All values in the table below are results of calculations with PBE in VASP. They give the band gap and volume per atom of 9 crystals that contain oxygen.

| crystal | band gap (eV) | volume per atom (Å³) |
|---|---|---|
| TiBO3 (R-3c) | 0.00 | 9.57 |
| LiV2O4 (P2_1/m) | 0.00 | 11.07 |
| LiNbFeO4 (Imma) | 0.00 | 11.52 |
| ZrTiS2O2 (Cmmm) | 0.00 | 15.85 |
| CsKNClO8 (I-4m2) | 0.00 | 17.56 |
| Li2NiW2O8 (P-1) | 1.06 | 10.60 |
| MgZn3O4 (Cc) | 1.29 | 12.34 |
| La4HfTi3O14 (R-3m) | 2.94 | 13.40 |
| CaSc2Si2O8 (P-3c1) | 4.77 | 14.91 |

- With respect to the volume per atom, the extremes are CsKNClO8 at 17.56 Å³ and TiBO3 at 9.57 Å³.
- For the crystals in the table, the band gap does not follow the volume per atom in any evident way.
- The mean volume per atom is 11.06 Å³ over the 3 crystals that contain lithium and 13.94 Å³ over the remaining ones.

With PBE, the calculated volumes tend to exceed the measured values slightly. The densities are correspondingly somewhat too low.